### Density of states near the Fermi level, formation energy and mean nearest-neighbour distance of crystals of space group I4/mmm from calculation

The following table summarizes the density of states near the Fermi level, formation energy and mean nearest-neighbour distance calculated for 12 crystals of space group I4/mmm, where every calculation used LDA in VASP.

| crystal | DOS within 0.2 eV of the Fermi level (states/eV per atom) | formation energy (eV/atom) | mean nearest-neighbour distance (Å) |
|---|---|---|---|
| CdBi2 | 0.573 | 0.1332 | 3.252 |
| In4Pd3 | 0.255 | −0.4325 | 2.795 |
| KZn2Al2 | 0.462 | 0.0999 | 2.729 |
| TaGe3 | 0.687 | 0.1904 | 2.711 |
| Al6Cu2Ru | 0.418 | −0.2407 | 2.472 |
| Zn5Te2S3 | 0.146 | −0.3908 | 2.442 |
| Zr2HfC3 | 0.139 | −0.9633 | 2.301 |
| ZrHf4N5 | 0.299 | −2.2111 | 2.230 |
| Ba2IrO4 | 0.490 | −2.3226 | 2.172 |
| W4N3 | 0.673 | −0.2968 | 2.109 |
| Ti2NbN3 | 0.419 | −1.8672 | 2.080 |
| Au4WO4 | 0.441 | −0.5473 | 2.015 |

The mean nearest-neighbour distance and the formation energy tend to increase together, so that crystals whose mean nearest-neighbour distance is larger mostly show a higher formation energy. For In4Pd3 and Al6Cu2Ru the tendency does not hold. With 2.795 Å, the mean nearest-neighbour distance of In4Pd3 is larger than the 2.472 Å of Al6Cu2Ru, yet its formation energy, −0.4325 eV/atom, is lower than −0.2407 eV/atom. An additional exception appears for Zr2HfC3 and W4N3, where the larger mean nearest-neighbour distance belongs to Zr2HfC3 (2.301 Å, as opposed to 2.109 Å) even though the formation energy of Zr2HfC3 is lower (−0.9633 eV/atom compared with −0.2968 eV/atom).